## Calculated density and volume per atom for a set of crystals of two elements

For 12 crystals of two elements, the density and volume per atom listed in the table are results of calculations carried out with UPET 0.3.1 at the PET-MAD-S 1.6 level. The column of mean atomic masses derives from the formulas and not from the calculations.

\begin{tabular}{lrrr}
\hline
crystal & density (g/cm³) & mean atomic mass (u) & volume per atom (Å³) \\
\hline
Cs2Te (antifluorite) & 3.672 & 131 & 59.295 \\
MgTe3 (P-42\_1m) & 4.905 & 102 & 34.456 \\
Sn7C (P3m1) & 5.749 & 105 & 30.436 \\
NaSi (rock salt) & 1.732 & 26 & 24.480 \\
YHg2 (P6/mmm) & 11.344 & 163 & 23.914 \\
Si5Ge3 (R3m) & 3.530 & 45 & 21.066 \\
MgAu (NiAs type) & 8.895 & 111 & 20.655 \\
Si11C (Cm) & 2.434 & 27 & 18.244 \\
TaAl2 (P6\_422) & 7.907 & 78 & 16.444 \\
In2O3 (Pbca) & 7.367 & 56 & 12.516 \\
VN (P-62m) & 5.823 & 32 & 9.261 \\
Li3N (P6\_3/mmc) & 1.721 & 9 & 8.402 \\
\hline
\end{tabular}

Of the crystals in the table, YHg2 has the highest density, at 11.344 g/cm³, while Li3N has the lowest, at 1.721 g/cm³. Taken together, the entries show the mean atomic mass growing with the density in most cases, so that a higher density mostly goes with a higher mean atomic mass. One pair that goes against it is TaAl2 and Cs2Te. Although TaAl2 has the higher density, 7.907 g/cm³ compared with 3.672 g/cm³, its mean atomic mass of 78 u is lower than the 131 u of Cs2Te. Although its atoms are heavier, Cs2Te is the less dense of the two, because they take up more room, with a volume per atom of 59.295 Å³ against 16.444 Å³ for TaAl2.